The table below covers 8 crystals of three elements. The densities of states near the Fermi level in it were calculated with PBE+SOC, using SIESTA 5.4.2. We took the structures as relaxed with LDA and then ran the calculations on them. The mean atomic mass column is just worked out from the formula of each crystal.

| crystal | structure | mean atomic mass (u) | DOS within 0.2 eV of the Fermi level (states/eV per atom) |
|---|---|---|---|
| Cu3Ag3Pb2 | Pmm2 | 116.08 | 0.270 |
| Cu3Ag3Sb2 | Pmm2 | 94.72 | 0.259 |
| Cu3Ag3Sn2 | Pmm2 | 93.96 | 0.249 |
| In2Cu3Ag3 | Pmm2 | 92.99 | 0.310 |
| Zn3GeTe | Pmmm | 79.27 | 0.283 |
| Al2Cu3Ag3 | Pmm2 | 71.03 | 0.312 |
| Zn3SiTe | Pmmm | 70.36 | 0.266 |
| Zn3TeC | Pmmm | 67.15 | 0.194 |

Among these crystals, Al2Cu3Ag3 has the highest density of states near the Fermi level, 0.312 states/eV per atom, while Zn3TeC has the lowest, 0.194 states/eV per atom. Mean atomic mass and density of states near the Fermi level don't seem to be connected in any clear way for these crystals.